Listed below are 12 point defects in crystals that contain hydrogen together with their maximum gap near the Fermi level and distance to the site's neighbours. These values were obtained from PBEsol calculations in VASP.

```
crystal    crystal structure                                             defect  max. gap near the Fermi level (eV)  mean distance to neighbours (Å)
LiH2N                    I-4                                              25% C                                1.54                             1.12
LiAlH4                  Cmm2  6.25% O, +0.75% biaxial strain in the (110) plane                                2.85                             1.74
CaB2H8                P4_2/m                                             25% Zn                                2.02                             1.76
AlH3                    Pnnm                                           16.7% Ge                                1.09                             1.77
Na2LiAlH6              Fm-3m                         Ag-doped, cell of 40 atoms                                0.98                             1.93
MnHO2                 P2_1/c                                           12.5% Zn                                0.33                             2.10
GaHO2                 Pmn2_1                         Sn-doped, cell of 32 atoms                                2.63                             2.16
RbLi2H3                P-3m1                                             25% Mg                                1.84                             2.19
Mg2OsH6                Fm-3m                         Na-doped, cell of 72 atoms                                3.12                             2.38
LaH2F                 P6/mmm                                            4.17% O                                2.44                             2.39
SrCaH4                P4/mmm                                            6.25% O                                0.57                             2.66
SrH2                fluorite                         Ag-doped, cell of 48 atoms                                1.07                             2.67
```

From these data, no systematic connection between distance to the site's neighbours and maximum gap near the Fermi level can be identified. A mean distance to the site's neighbours of 1.75 Å is obtained for the 4 crystals that contain lithium, against 2.24 Å for all others.